## Minimum direct gap, electron affinity and ionisation energy for a set of sheets that contain tellurium

Below are the minimum direct gap, electron affinity and ionisation energy of 15 sheets that contain tellurium. They come from r2SCAN calculations in VASP 6.6.1.

```
crystal       minimum direct gap (eV)  electron affinity (eV)  ionisation energy (eV)
PbTe                              1.6                    3.15                   4.700
Ga2Te3                            0.5                    4.36                   4.801
VReTe4                            0.8                    4.23                   4.904
PtTe2                             1.3                    4.08                   4.923
PtSnTe4                           0.7                    4.80                   5.013
Sn3BiSb5Te12                      0.9                    4.22                   5.032
WMoTe3S                           1.1                    3.91                   5.034
Hf3Te2Se3S                        0.5                    4.74                   5.136
PbSb2Te4                          1.2                    4.28                   5.268
CdBi2Te4                          1.4                    4.38                   5.465
GaInTe2                           1.7                    3.79                   5.588
Al3TeSeS                          2.1                    3.75                   5.885
Hf3TeSeS4                         1.7                    4.91                   6.082
Zr3TeSeS4                         1.5                    5.11                   6.159
GaTeCl                            2.9                    4.16                   6.880
```

- For ionisation energy, GaTeCl stands at the top with 6.880 eV. PbTe stands at the bottom with 4.700 eV.
- Crystals with a larger minimum direct gap tend to have a higher ionisation energy.
- An exception is PbTe. Its minimum direct gap of 1.6 eV is larger than the 0.5 eV of Hf3Te2Se3S. Its ionisation energy of 4.700 eV is lower than the 5.136 eV of Hf3Te2Se3S.
- The mean ionisation energy is 5.816 eV among the 4 crystals that contain selenium and 5.237 eV among the remaining ones.